# Values of band gaps for crystals that contain bromine

Here 17 crystals that contain bromine are listed with band gaps. These values were calculated in ABINIT 10.8.3 with PBEsol. The mean atomic mass is not a calculated result. It follows from the formula.

```
crystal	structure	band gap (eV)	mean atomic mass (u)
NaBr	rock salt	4.07	51.45
RbLiBrCl	R3m	4.27	51.94
K2PdBr4	I4/mmm	0.00	72.03
CsMgBr3	P6_3/mmc	4.08	79.39
K2OsBr6	Fm-3m	0.00	83.09
Ba2IBrF2	P4mm	4.18	86.58
CsGeBr3	R3m	0.42	89.05
Cs2GeSnBr6	P4/mmm	0.00	93.66
Cd2AsBr	P3m1	0.00	94.91
Cs2InAgBr6	Fm-3m	0.00	96.79
CsCdBr3	cubic perovskite	0.67	97.01
GaHgSe2Br	P2/m	0.00	101.63
CdHgPBr	Pmm2	0.89	105.97
CsCdI2Br	Pmm2	1.15	115.80
CsCdI2Br	Fmmm	1.20	115.80
Cd2BiBr	P3m1	0.00	128.43
TlBr	rock salt	1.83	142.14
```

Sorting the table by the band gap does not bring the mean atomic masses into any clear order.